Net spin moment per atom, work function and density of states near the Fermi level of films with (001) faces

Using LDA in VASP, net spin moment per atom, work function and density of states near the Fermi level were calculated for 10 films with (001) faces, and the table gives the results. All structures come from an earlier relaxation with PBEsol, a different method.

```json
[
  {"crystal": "Mn2PtIr(001)", "crystal structure": "C2/m", "film": "4.3 Å", "net moment per atom (μB)": 1.7, "work function (eV)": 5.025, "DOS within 0.2 eV of the Fermi level (states/eV per atom)": 1.5},
  {"crystal": "Fe4Co(001)", "crystal structure": "I4/mmm", "film": "21.1 Å", "net moment per atom (μB)": 2.3, "work function (eV)": 4.351, "DOS within 0.2 eV of the Fermi level (states/eV per atom)": 1.1},
  {"crystal": "AlCo(001)", "crystal structure": "P2_13", "film": "6.8 Å", "net moment per atom (μB)": 0.3, "work function (eV)": 4.721, "DOS within 0.2 eV of the Fermi level (states/eV per atom)": 1.1},
  {"crystal": "CoCu2(001)", "crystal structure": "I4/mmm", "film": "5.5 Å", "net moment per atom (μB)": 0.5, "work function (eV)": 5.068, "DOS within 0.2 eV of the Fermi level (states/eV per atom)": 1.0},
  {"crystal": "RbFeS2(001)", "crystal structure": "C2/c", "film": "4.8 Å", "net moment per atom (μB)": 0.7, "work function (eV)": 4.687, "DOS within 0.2 eV of the Fermi level (states/eV per atom)": 0.9},
  {"crystal": "Al3Fe2(001)", "crystal structure": "I4/mmm", "film": "21.4 Å", "net moment per atom (μB)": 0.0, "work function (eV)": 3.389, "DOS within 0.2 eV of the Fermi level (states/eV per atom)": 0.9},
  {"crystal": "Al3Fe4(001)", "crystal structure": "–", "film": "10 Å, Al at the surface", "net moment per atom (μB)": 1.0, "work function (eV)": 3.875, "DOS within 0.2 eV of the Fermi level (states/eV per atom)": 0.8},
  {"crystal": "MnB(001)", "crystal structure": "Pnma", "film": "8.1 Å", "net moment per atom (μB)": 0.7, "work function (eV)": 5.110, "DOS within 0.2 eV of the Fermi level (states/eV per atom)": 0.8},
  {"crystal": "MnSi(001)", "crystal structure": "P2_13", "film": "4.5 Å", "net moment per atom (μB)": 1.0, "work function (eV)": 4.638, "DOS within 0.2 eV of the Fermi level (states/eV per atom)": 0.7},
  {"crystal": "FeB(001)", "crystal structure": "Pnma", "film": "4.0 Å", "net moment per atom (μB)": 0.9, "work function (eV)": 5.129, "DOS within 0.2 eV of the Fermi level (states/eV per atom)": 0.6}
]
```

At the top of the range, Mn2PtIr(001) reaches a density of states near the Fermi level of 1.5 states/eV per atom. At the bottom stands FeB(001) with 0.6 states/eV per atom. The density of states near the Fermi level does not follow the work function in any clear way across these crystals.